Collected below are 12 films with (10-11) faces and their net spin moment per atom, work function, mean nearest-neighbour distance and density of states near the Fermi level, each value the result of a PBEsol calculation in the unnamed plane-wave code.

```
crystal,crystal structure,film,net moment per atom (μB),work function (eV),mean nearest-neighbour distance (Å),DOS within 0.2 eV of the Fermi level (states/eV per atom)
Fe2Ni3(10-11),R-3m,8.5 Å,1.453,4.67,2.3976,1.08
AlGaFe3(10-11),R-3m,4.2 Å,1.240,4.48,2.3829,0.89
FeSn(10-11),–,"8 Å, Sn at the surface",1.052,4.52,2.5377,0.92
Co2Ni2Cu(10-11),R-3m,4.2 Å,0.986,4.79,2.3335,1.30
CoRh(10-11),R-3m,9.0 Å,0.954,4.89,2.4567,1.46
FeNi2Pt2(10-11),R-3m,6.9 Å,0.889,5.26,2.4501,1.44
Ba2Sr6Eu(10-11),–,"10 Å, Eu at the surface",0.830,2.52,3.9742,1.46
TiFeO3(10-11),R-3,8.3 Å,0.800,4.46,1.8577,0.31
VCo6Ge6(10-11),P6/mmm,3.7 Å,0.382,4.64,2.2960,1.22
Ni3Au2(10-11),R-3m,9.4 Å,0.331,5.13,2.4681,1.39
Ti9N2O7(10-11),–,"7 Å, N at the surface",0.038,3.78,1.9396,0.51
CrB2(10-11),P6/mmm,5.8 Å,0.000,5.10,1.8309,0.60
```

Ba2Sr6Eu(10-11) tops the list for mean nearest-neighbour distance with 3.9742 Å, while CrB2(10-11) comes last with 1.8309 Å. Where the density of states near the Fermi level is higher, the mean nearest-neighbour distance is mostly larger too. Co2Ni2Cu(10-11) and FeSn(10-11) go against this tendency. Co2Ni2Cu(10-11) has the higher density of states near the Fermi level (1.30 states/eV per atom against 0.92 states/eV per atom), yet its mean nearest-neighbour distance is smaller than that of FeSn(10-11): 2.3335 Å compared with 2.5377 Å.